We use VASP 6.6.1 to calculate, with PBE, the maximum atomic spin moment, distance to the site's neighbours and density of states near the Fermi level of 14 manganese-doped crystals. The table collects the results.

| crystal | crystal structure | defect | max. spin moment of an atom (μB) | mean distance to neighbours (Å) | DOS within 0.4 eV of the Fermi level (states/eV per atom) |
|---|---|---|---|---|---|
| WSi2 | I4/mmm | Mn-doped, cell of 27 atoms | 0.88 | 2.59 | 0.2 |
| WMoSi2Ge2 | P4mm | Mn-doped, cell of 24 atoms | 1.03 | 2.65 | 0.2 |
| TaNbCo4 | F-43m | Mn-doped, cell of 24 atoms | 1.71 | 2.36 | 1.5 |
| Fe | bcc | Mn-doped, cell of 32 atoms | 2.36 | 2.44 | 0.9 |
| AlFe3 | Fm-3m | Mn-doped, cell of 32 atoms | 2.37 | 2.48 | 1.0 |
| ZrWC | P3m1 | Mn-doped, cell of 27 atoms | 2.63 | 2.16 | 0.5 |
| AlMo3 | Pm-3n | Mn-doped, cell of 32 atoms | 2.80 | 2.76 | 0.5 |
| WMoN2 | P6_3/mmc | Mn-doped, cell of 32 atoms | 2.84 | 2.23 | 0.4 |
| FeNi3 | Cu3Au type | Mn-doped, cell of 32 atoms | 3.35 | 2.53 | 0.9 |
| Hf2Cu | I4/mmm | Mn-doped, cell of 27 atoms | 3.44 | 2.98 | 0.7 |
| VCo2Sn | Heusler | Mn-doped, cell of 32 atoms | 3.49 | 2.63 | 0.8 |
| Cu | fcc | Mn-doped, cell of 27 atoms | 3.58 | 2.58 | 0.3 |
| AlAgRhRu | F-43m | Mn-doped, cell of 32 atoms | 3.76 | 2.71 | 1.0 |
| InCu3O2 | R-3m | Mn-doped, cell of 24 atoms | 3.83 | 1.91 | 0.2 |

- The maximum atomic spin moment ranges from 0.88 μB for Mn-doped WSi2 to 3.83 μB for Mn-doped InCu3O2.
- The maximum atomic spin moment does not follow the distance to the site's neighbours in any clear way across these crystals.
- Splitting the table, we find a mean maximum atomic spin moment of 1.84 μB among the 4 crystals that contain tungsten and 3.07 μB among the remaining ones.